This table contains 14 crystals that contain magnesium and their density, band gap, volume per atom and formation energy, each calculated with PBE+D3 in VASP 6.6.1.

```
crystal    structure  density (g/cm³)  band gap (eV)  volume per atom (Å³)  formation energy (eV/atom)
Mg4ZnO5         Immm            4.261           3.25                  9.45                       -2.54
Mg3ZnO4         Cmmm            4.426           3.35                  9.49                       -2.46
Mg4CdO5         Immm            4.689           2.32                 10.26                       -2.41
MgZnO2          Cmmm            4.003           2.03                 12.62                       -2.07
MgZn2CdO4       Amm2            4.979           0.76                 13.82                       -1.62
Mg3ZnS4         Cmmm            3.219           1.25                 17.19                       -1.30
Mg3ZnSe4        Cmmm            4.721           0.41                 19.97                       -1.08
CaMgAsI         Pmm2            3.088           1.07                 35.78                       -0.95
MgTe       rock salt            4.876           0.44                 25.87                       -0.86
Mg3As2         P-3m1            3.547           0.95                 20.86                       -0.65
Mg3P2          Pn-3m            2.129           1.07                 21.04                       -0.53
Mg3As2         Pn-3m            3.207           0.74                 23.07                       -0.48
Mg3Sb2         Pn-3m            3.663           0.38                 28.69                       -0.25
LaMg       CsCl type            4.560           0.00                 29.71                       -0.11
```

The volume per atom is mostly larger where the formation energy is higher, though not in every case. The tendency does not hold for Mg3As2 (Pn-3m) and CaMgAsI. Although Mg3As2 (Pn-3m) has the higher formation energy, -0.48 eV/atom compared with -0.95 eV/atom, its volume per atom of 23.07 Å³ is smaller than the 35.78 Å³ of CaMgAsI. For the 5 crystals that contain oxygen, the mean formation energy is -2.22 eV/atom. For the remaining crystals it is -0.69 eV/atom.